Crystals of space group F-43m: maximum zone-centre phonon frequency without LO shift, bulk modulus and volume per atom

For 16 crystals of space group F-43m, the maximum zone-centre phonon frequency without LO shift, bulk modulus and volume per atom were calculated with PBEsol, using VASP 6.6.1, and are given in the following table.

| crystal | max. phonon at Γ, no LO shift (cm⁻¹) | bulk modulus (GPa) | volume per atom (Å³) |
|---|---|---|---|
| TiAlAgIr | 276.9 | 185.6 | 14.982 |
| ZnSO4 | 1134.0 | 77.5 | 19.681 |
| TlAgGeF6 | 571.4 | 46.8 | 16.774 |
| Li2PtSb | 372.5 | 90.0 | 15.455 |
| TiSiO4 | 1070.7 | 115.9 | 20.605 |
| BaSrTiSnO6 | 779.0 | 167.1 | 13.003 |
| InCu4Sn | 282.5 | 112.4 | 14.851 |
| BeFeNiSi | 437.2 | 232.6 | 9.560 |
| ZnAl4CdO8 | 815.2 | 194.2 | 10.048 |
| LiMgPdSb | 327.9 | 80.8 | 16.938 |
| Mg4HfSiO8 | 840.5 | 159.9 | 10.471 |
| KBaNbPbO6 | 788.4 | 145.3 | 14.160 |
| CaMgAl4O8 | 803.4 | 179.1 | 10.182 |
| Li2CuPb | 358.9 | 50.8 | 16.036 |
| Cu4PdSn | 340.6 | 144.8 | 13.471 |
| Li2InCd | 319.8 | 41.8 | 18.468 |

A larger volume per atom goes, as a rule, with a lower bulk modulus. A counterexample is provided by TiSiO4 and Li2CuPb. The volume per atom is 20.605 Å³ for TiSiO4 and 16.036 Å³ for Li2CuPb, so that of TiSiO4 is larger. The bulk modulus is 115.9 GPa for TiSiO4 and 50.8 GPa for Li2CuPb, so that of TiSiO4 is higher. Of all crystals listed, TiSiO4 has the largest volume per atom (20.605 Å³) and BeFeNiSi the smallest (9.560 Å³).